This page collects the calculated electron affinity, ionisation energy and layer spacing of 13 sheets that contain sulfur, obtained with r2SCAN+D3(BJ) in the unnamed plane-wave code.

| crystal | form | electron affinity (eV) | ionisation energy (eV) | layer spacing (Å) |
|---|---|---|---|---|
| WMoTe2S2 | 2 layers | 4.062 | 5.09 | 6.9094 |
| LuBiS2O | 2 layers | 4.128 | 4.90 | 13.9400 |
| Cu2WS4 | 2 layers | 4.161 | 5.87 | 5.2027 |
| MoS2 | 4 layers | 4.372 | 5.49 | 6.1818 |
| GeSnS4 | 3 layers | 4.584 | 6.10 | 5.5544 |
| SiS2 | turned 180°, S over a deeper S | 5.018 | 6.73 | 5.8761 |
| PtSn2Se2S4 | 2 layers | 5.037 | 6.39 | 5.8962 |
| TiS3 | 2 layers | 5.068 | 5.58 | 8.7183 |
| ZrHfSn2S8 | 2 layers | 5.317 | 6.92 | 5.9527 |
| V2Pd3S8 | 3 layers | 5.493 | 6.81 | 6.5031 |
| Nb2Sn3S10 | 2 layers | 5.707 | 5.87 | 5.8219 |
| HfSn3S8 | 3 layers | 5.810 | 6.98 | 5.9130 |
| Nb2S5 | 2 layers | 5.876 | 6.89 | 5.9489 |

The electron affinity ranges from 4.062 eV for WMoTe2S2 to 5.876 eV for Nb2S5. On the whole, the electron affinity is larger where the ionisation energy is higher. Not all crystals follow this. SiS2 has a higher ionisation energy than Nb2Sn3S10 (6.73 eV against 5.87 eV) but a smaller electron affinity (5.018 eV against 5.707 eV).